Crystals of two elements: formation energy and mean nearest-neighbour distance

We consider 12 crystals of two elements. Their formation energy and mean nearest-neighbour distance were calculated with SIESTA at the PBE level and are listed below.

```
crystal              formation energy (eV/atom)  mean nearest-neighbour distance (Å)
Al7Cu (P-6m2)                              0.00                                 2.75
ScTe (P6_3/mmc)                           -1.17                                 2.93
TaAl3 (P4/mmm)                            -0.10                                 2.80
HfZn2 (cubic Laves)                       -0.27                                 2.73
NaBi (P4/mmm)                             -0.32                                 3.47
SiPb (I-4m2)                               0.56                                 2.93
NbSi2 (P6/mmm)                            -0.10                                 2.58
AlNi (P4/mmm)                             -0.67                                 2.51
TiZn3 (Cu3Au type)                        -0.22                                 2.75
Li7Sn2 (Cmmm)                             -0.38                                 2.76
NbCu5 (R-3c)                               0.14                                 2.57
GeO2 (P4_12_12)                           -1.42                                 1.79
```

NaBi shows the largest mean nearest-neighbour distance in the table (3.47 Å), while the smallest belongs to GeO2 (1.79 Å). Knowing the mean nearest-neighbour distance of a crystal in this table does not allow a reliable estimate of its formation energy.